### Density of states near the Fermi level and work function of films with (10-10) faces

The following table brings together 9 films with (10-10) faces, with density of states near the Fermi level and work function for each, as calculated with LDA in the program GPAW with local orbitals.

| crystal | crystal structure | film | DOS within 0.2 eV of the Fermi level (states/eV per atom) | work function (eV) |
|---|---|---|---|---|
| AgAuSiSn(10-10) | – | 7 Å, Si at the surface | 0.361 | 4.784 |
| TaN(10-10) | – | 7 Å, Ta at the surface | 0.369 | 4.565 |
| AgAuPdSn(10-10) | – | 7 Å, Pd at the surface | 0.407 | 4.847 |
| Ta3Nb2N5(10-10) | – | 7 Å, Nb at the surface | 0.413 | 4.283 |
| Ta3Ru2N5(10-10) | – | 7 Å, Ru at the surface | 0.448 | 5.060 |
| AgAuSn2(10-10) | – | 7 Å, Sn at the surface | 0.551 | 4.466 |
| Ta3V2N5(10-10) | – | 7 Å, V at the surface | 0.577 | 4.243 |
| AgAuSnPb(10-10) | – | 7 Å, Pb at the surface | 0.592 | 4.132 |
| PtIr(10-10) | R-3m | 4.7 Å | 1.364 | 6.030 |

At one end of the range stands PtIr(10-10), whose density of states near the Fermi level of 1.364 states/eV per atom is the highest here. At the other end is AgAuSiSn(10-10), with 0.361 states/eV per atom. The density of states near the Fermi level and the work function show no clear connection in this table.